Computed volume per atom, longitudinal speed of sound, band gap and formation energy for crystals of four elements

Here are 15 crystals of four elements. Their volume per atom, longitudinal speed of sound, band gap and formation energy were calculated with PBEsol in SIESTA 5.4.2.

```
crystal     structure  volume per atom (Å³)  longitudinal speed of sound (km/s)  band gap (eV)  formation energy (eV/atom)
CsKPdF6         F-43m                 17.64                                 2.9           2.19                     −2.2658
AlIn3Bi2P2        R3m                 30.16                                 3.5           0.00                      0.0136
GaTlCu2S4       I-42m                 20.23                                 4.5           0.00                     −0.4785
NaLi4Ag3S4      P-43m                 17.80                                 4.5           1.10                     −0.8702
InCdPS            R3m                 25.16                                 4.6           0.80                     −0.4587
SnPbSO2        P4/mmm                 17.33                                 4.9           0.00                     −0.9101
PbSbAsO6         P312                 13.97                                 5.2           1.75                     −1.3455
Mg6SiTe2C       Fm-3m                 21.38                                 5.3           0.72                     −0.2748
Sr2LaTaO6         R-3                 15.08                                 5.4           3.57                     −3.2909
CsRbSb2O6       Fm-3m                 14.16                                 6.1           0.00                     −1.4296
TiInFeCo        F-43m                 13.41                                 6.1           0.00                     −0.1646
K2MgZnF6        Fm-3m                 13.13                                 6.2           5.83                     −3.0752
Li6BrClO2      P4/mmm                 11.98                                 6.5           4.64                     −1.9852
AlInB2O6          R-3                  9.20                                 8.2           3.90                     −2.5696
TiNb2MoN4        P3m1                 10.20                                 8.9           0.00                     −1.4607
```

TiNb2MoN4 has the highest longitudinal speed of sound (8.9 km/s), CsKPdF6 the lowest (2.9 km/s). The volume per atom and the longitudinal speed of sound tend to move in opposite directions: larger volume per atom, lower longitudinal speed of sound. One exception is InCdPS. Its volume per atom is larger than that of CsKPdF6 (25.16 Å³ vs 17.64 Å³), but its longitudinal speed of sound is higher (4.6 km/s vs 2.9 km/s). A further case is Mg6SiTe2C, whose volume per atom of 21.38 Å³ is larger than the 17.80 Å³ of NaLi4Ag3S4, even though its longitudinal speed of sound of 5.3 km/s is higher than the 4.5 km/s of NaLi4Ag3S4.